The table lists the density and mean nearest-neighbour distance of 11 crystals of three elements, calculated with SevenNet-l3i5 in SevenNet. The mean atomic mass is not a calculated result but follows directly from the formula.

```
crystal,density (g/cm³),mean atomic mass (u),mean nearest-neighbour distance (Å)
NdPdBi (half-Heusler),9.43,153.21,2.97
InSbTe3 (Immm),6.39,123.88,3.12
CsPbBr3 (cubic perovskite),4.43,115.96,3.25
La3ScGe3 (P-6m2),5.72,97.08,2.99
Hf5C2N3 (R-3m),13.21,95.85,2.27
Ni3W2Si (P6_3/mmc),12.90,95.31,2.46
YGaSn (P-62m),6.47,92.45,2.88
VGeSn (Fdd2),7.52,80.76,2.68
Ag4OF (P2/m),8.45,77.75,2.38
Mg4SiGe (P4/mmm),2.53,32.99,2.76
Sc5AlN6 (C2/m),4.20,27.98,2.19
```

There is a broad tendency for the mean nearest-neighbour distance and the mean atomic mass to rise together, with some exceptions. Mg4SiGe and Hf5C2N3 run against this trend. The mean nearest-neighbour distance of Mg4SiGe is larger (2.76 Å versus 2.27 Å), while its mean atomic mass is lower (32.99 u versus 95.85 u). NdPdBi and La3ScGe3 are well matched in mean nearest-neighbour distance (2.97 Å, 2.99 Å) yet far apart in mean atomic mass (153.21 u, 97.08 u). The mean nearest-neighbour distance is largest for CsPbBr3, at 3.25 Å, and smallest for Sc5AlN6, at 2.19 Å.